**Table of c-axis Drude plasma energy and elastic constant C44 for crystals of space group P4mm**

Each row gives one of 14 crystals of space group P4mm, with the c-axis Drude plasma energy and elastic constant C44 calculated with PBEsol in the unnamed code.

```
crystal     c-axis Drude plasma energy (eV)  C44 (GPa)
AlRhRuMo                              5.442      164.8
Ni2Pd2SiGe                            3.328       71.0
Cu2AgPt                               6.489       93.1
ZrTaNbRu3                             4.992       66.1
HfTaNbRu3                             4.724       84.4
TiAlNiRh                              5.340       88.6
TaAlCoRh                              5.511      128.8
Al3CoNiRu                             3.371      126.4
TiTaGe2                               4.025       64.6
Al3NiAgIr                             5.828       86.0
CoCu2Mo                               3.532      134.4
NbGaRhRu                              4.348      102.3
TiCoAg2                               4.312       63.8
TiTaNbRu3                             4.456       87.5
```

Of the crystals listed, Cu2AgPt has the highest c-axis Drude plasma energy, at 6.489 eV, and Ni2Pd2SiGe the lowest, at 3.328 eV. Across these crystals, the elastic constant C44 gives no clear guide to the c-axis Drude plasma energy.